The table below contains 13 crystals with the rock-salt structure. For each of them it gives the elastic constant C12, transverse speed of sound and volume per atom, which were calculated with PET-OMat-S using UPET 0.3.1.

```
crystal  C12 (GPa)  transverse speed of sound (km/s)  volume per atom (Å³)
AlS             60                               2.6                 17.67
PbSe            11                               1.7                 30.04
TlI              4                               1.0                 45.13
YP              27                               3.6                 22.81
CrTe            26                               2.0                 23.50
BaSe            14                               2.1                 37.38
ZrAs            45                               2.6                 20.46
CrC            134                               5.3                  8.42
InN            109                               3.3                 13.09
SrO             46                               3.4                 17.61
BaTe             9                               1.8                 44.56
NiO            102                               3.7                  9.43
NaCl            12                               2.6                 23.09
```

Looking at the volume per atom and the elastic constant C12 side by side, one tends to fall as the other rises. Not every pair follows the trend. AlS, whose volume per atom is larger than that of SrO (17.67 Å³ versus 17.61 Å³), has an elastic constant C12 of 60 GPa, which is higher than the 46 GPa found for SrO. The largest volume per atom in the table belongs to TlI, at 45.13 Å³. The smallest belongs to CrC, at 8.42 Å³.